Overview of mean nearest-neighbour distance and density in crystals of three elements

The mean nearest-neighbour distance and density shown here for 15 crystals of three elements come from PET-OMat-S calculations run in UPET 0.3.1.

\begin{tabular}{lrr}
\hline
crystal & mean nearest-neighbour distance (Å) & density (g/cm³) \\
\hline
Co6NiIr (P-6m2) & 2.49 & 11.0 \\
Nb2VRe (P2/m) & 2.73 & 10.9 \\
TaSiGe (P4/nmm) & 2.71 & 10.0 \\
Cu7Ag2Pd3 (P-4m2) & 2.64 & 9.9 \\
Fe7Co4Pd3 (P4/mmm) & 2.53 & 9.0 \\
HgPb2Te3 (P-3m1) & 3.19 & 8.3 \\
Ti3NbGe4 (Pmmm) & 2.64 & 6.7 \\
NbMoS3 (P2\_1/m) & 2.44 & 5.4 \\
MgNb2Se6 (P4\_2/mnm) & 2.55 & 5.1 \\
Zn6PbS7 (R3m) & 2.39 & 4.5 \\
GaIn3P4 (P3m1) & 2.50 & 4.5 \\
Al5Ga3N8 (Cm) & 1.91 & 4.3 \\
Mg2GeSe4 (I-4) & 2.47 & 3.8 \\
Al2AsP (Pmn2\_1) & 2.41 & 3.0 \\
Al2H2C (I-4m2) & 1.81 & 1.8 \\
\hline
\end{tabular}

Where the mean nearest-neighbour distance is larger, the density tends to be higher too. Compared with Co6NiIr, HgPb2Te3 has the larger mean nearest-neighbour distance (3.19 Å against 2.49 Å), yet its density, at 8.3 g/cm³ against 11.0 g/cm³, is lower. With 11.0 g/cm³, Co6NiIr has the highest density listed, while Al2H2C has the lowest at 1.8 g/cm³.